For 8 crystals that contain oxygen, effective electron mass and band gap were calculated with PBE in SIESTA 5.4.2, and the table gives the results. The structures used here had been relaxed with LDA. Mean atomic mass needs no calculation and is derived from the formula.

| crystal | structure | electron mass (mₑ) | band gap (eV) | mean atomic mass (u) |
|---|---|---|---|---|
| LiLaSn2O6 | Pmm2 | 0.22 | 1.57 | 48 |
| NaLaSn2O6 | Pmm2 | 0.22 | 1.71 | 50 |
| Ta2O5 | Pmm2 | 0.57 | 1.98 | 63 |
| NaLiTaVO6 | R3 | 2.42 | 2.23 | 36 |
| Ta3NbO10 | Pm | 0.69 | 2.80 | 57 |
| Ba4Zr3HfO12 | Im-3m | 0.47 | 3.25 | 60 |
| LuYTa2O8 | P2 | 1.78 | 4.00 | 63 |
| YScTa2O8 | P2 | 2.50 | 4.10 | 52 |

For the 5 crystals that contain tantalum, the effective electron mass averages 1.59 mₑ. The remaining crystals average 0.30 mₑ. Where the effective electron mass is larger, the band gap is mostly larger too. An exception is NaLiTaVO6. Its effective electron mass, 2.42 mₑ, is larger than that of Ba4Zr3HfO12, 0.47 mₑ, but its band gap, 2.23 eV, is smaller than the 3.25 eV of Ba4Zr3HfO12.